Calculated Debye temperature, longitudinal speed of sound and bulk modulus of crystals that contain silicon

Using the unnamed code with r2SCAN+D3(BJ)-ATM, we obtained the Debye temperature, longitudinal speed of sound and bulk modulus of 9 crystals that contain silicon, listed below.

```json
[
  {"crystal": "Si3SnO8 (Immm)", "elastic Debye temperature (K)": 897.5, "longitudinal speed of sound (km/s)": 9.761, "bulk modulus (GPa)": 277},
  {"crystal": "HfSi3O8 (P2/m)", "elastic Debye temperature (K)": 863.3, "longitudinal speed of sound (km/s)": 9.306, "bulk modulus (GPa)": 290},
  {"crystal": "LaTaSi2O8 (I-4m2)", "elastic Debye temperature (K)": 518.4, "longitudinal speed of sound (km/s)": 7.109, "bulk modulus (GPa)": 202},
  {"crystal": "TiSiO4 (F-43m)", "elastic Debye temperature (K)": 468.1, "longitudinal speed of sound (km/s)": 9.147, "bulk modulus (GPa)": 122},
  {"crystal": "SnSiO4 (F-43m)", "elastic Debye temperature (K)": 363.1, "longitudinal speed of sound (km/s)": 7.538, "bulk modulus (GPa)": 118},
  {"crystal": "SiSn (wurtzite)", "elastic Debye temperature (K)": 336.7, "longitudinal speed of sound (km/s)": 5.176, "bulk modulus (GPa)": 65},
  {"crystal": "SiSn (Pmm2)", "elastic Debye temperature (K)": 316.0, "longitudinal speed of sound (km/s)": 4.957, "bulk modulus (GPa)": 62},
  {"crystal": "SiSn (rock salt)", "elastic Debye temperature (K)": 269.8, "longitudinal speed of sound (km/s)": 4.526, "bulk modulus (GPa)": 76},
  {"crystal": "SiSn (NiAs type)", "elastic Debye temperature (K)": 268.7, "longitudinal speed of sound (km/s)": 4.441, "bulk modulus (GPa)": 71}
]
```

HfSi3O8 shows the highest bulk modulus in the table, at 290 GPa, while SiSn (Pmm2) shows the lowest, at 62 GPa. As a general tendency, the bulk modulus is higher in crystals whose Debye temperature is higher. Compare SiSn (wurtzite) and SiSn (rock salt): the Debye temperature is higher for SiSn (wurtzite) (336.7 K against 269.8 K), while the bulk modulus of SiSn (wurtzite) is lower (65 GPa against 76 GPa).